The following values of the change in volume per atom, maximum gap near the Fermi level and maximum atomic spin moment refer to 9 point defects in crystals that contain tantalum and were obtained from HSE06 calculations performed with the unnamed code.

<table>
<tr><th>crystal</th><th>crystal structure</th><th>defect</th><th>change in volume (%)</th><th>max. gap near the Fermi level (eV)</th><th>max. spin moment of an atom (μB)</th></tr>
<tr><td>TaGaO4</td><td>P2/c</td><td>P-doped, cell of 24 atoms</td><td>6.4</td><td>1.6</td><td>0.17</td></tr>
<tr><td>Ba3SrTa2O9</td><td>P6_3/m</td><td>Cl-doped, cell of 30 atoms</td><td>2.5</td><td>3.9</td><td>0.18</td></tr>
<tr><td>ScTaO4</td><td>P2/c</td><td>25% Hf</td><td>1.7</td><td>4.9</td><td>0.38</td></tr>
<tr><td>CaTa4O11</td><td>P6_322</td><td>Hf-doped, cell of 32 atoms</td><td>2.1</td><td>3.0</td><td>0.44</td></tr>
<tr><td>MgTa2O6</td><td>P4_2/mnm</td><td>P-doped, cell of 36 atoms</td><td>3.9</td><td>1.9</td><td>0.47</td></tr>
<tr><td>YTaO4</td><td>C2/c</td><td>25% Mo</td><td>-0.2</td><td>2.2</td><td>0.55</td></tr>
<tr><td>LiTaO3</td><td>R3c</td><td>25% Ga</td><td>-0.1</td><td>3.3</td><td>0.64</td></tr>
<tr><td>TaNO</td><td>C2/m</td><td>Pb-doped, cell of 48 atoms</td><td>1.7</td><td>1.6</td><td>0.65</td></tr>
<tr><td>Ta2O5</td><td>C2/c</td><td>25% Ir</td><td>-1.7</td><td>1.4</td><td>0.95</td></tr>
</table>

With 6.4 %, P-doped TaGaO4 shows the largest change in volume per atom of the set, while Ta2O5 with 25% Ir, with -1.7 %, shows the smallest. A tendency can be seen for the maximum atomic spin moment to be smaller in those crystals whose change in volume per atom is larger. One departure from this pattern concerns P-doped MgTa2O6 and ScTaO4 with 25% Hf. The change in volume per atom of P-doped MgTa2O6 is larger (3.9 % against 1.7 %), while its maximum atomic spin moment is larger (0.47 μB against 0.38 μB).